Listed below are 15 crystals of space group P-43m with their formation energy and minimum direct gap, all calculated with PBEsol in Quantum ESPRESSO 7.5.

| crystal | formation energy (eV/atom) | minimum direct gap (eV) |
|---|---|---|
| Zn3CdO4 | -1.33 | 0.2 |
| AlGa3Sb4 | -0.12 | 0.3 |
| Rb4RuS4 | -0.72 | 0.3 |
| KSrIn3P4 | -0.08 | 0.4 |
| Ga3AlAs4 | -0.35 | 0.7 |
| AlB3P4 | -0.22 | 0.8 |
| Ga3InP4 | -0.34 | 1.2 |
| Al4As3P | -0.47 | 1.2 |
| Cs4SeS4 | -0.75 | 1.6 |
| Rb4TiSe4 | -1.17 | 2.3 |
| Zr3SiO8 | -3.36 | 4.0 |
| Zr3HfO8 | -3.54 | 4.2 |
| LiGaF4 | -2.65 | 5.6 |
| LiAlF4 | -3.24 | 7.3 |
| LiBF4 | -2.92 | 9.0 |

Formation energy and minimum direct gap tend to move in opposite directions here: where the formation energy is higher, the minimum direct gap is usually smaller. For Ga3InP4 (formation energy -0.34 eV/atom, minimum direct gap 1.2 eV) and Zn3CdO4 (formation energy -1.33 eV/atom, minimum direct gap 0.2 eV), the tendency fails: the higher formation energy belongs to Ga3InP4, yet its minimum direct gap is larger. Crystals that contain fluorine, 3 in all, reach a mean minimum direct gap of 7.3 eV. The remaining ones come to 1.4 eV. Along the series LiBF4 9.0 eV, LiAlF4 7.3 eV, LiGaF4 5.6 eV, only one element changes, moving down its group, and the minimum direct gap falls at each step.